For 6 crystals of space group P6_3/mmc that contain selenium, we collect here the volume per atom, lattice parameter c and density as calculated with r2SCAN+D3(BJ)-ATM using the unnamed plane-wave code.

| crystal | volume per atom (Å³) | c (Å) | density (g/cm³) |
|---|---|---|---|
| InSe | 29.9 | 17.0213 | 5.4 |
| GaSe | 24.8 | 16.2075 | 5.0 |
| AlCuSe2 | 21.7 | 14.4124 | 4.8 |
| WSe2 | 20.8 | 13.2233 | 9.1 |
| NbSe2 | 22.6 | 13.0273 | 6.2 |
| RuSe2 | 20.5 | 12.0573 | 7.0 |

The largest lattice parameter c in the table belongs to InSe (17.0213 Å), and the smallest to RuSe2 (12.0573 Å). Broadly, crystals with a larger lattice parameter c also tend to have a larger volume per atom. AlCuSe2 does not fit this tendency: its lattice parameter c is larger than that of NbSe2 (14.4124 Å against 13.0273 Å), yet its volume per atom is smaller (21.7 Å³ against 22.6 Å³).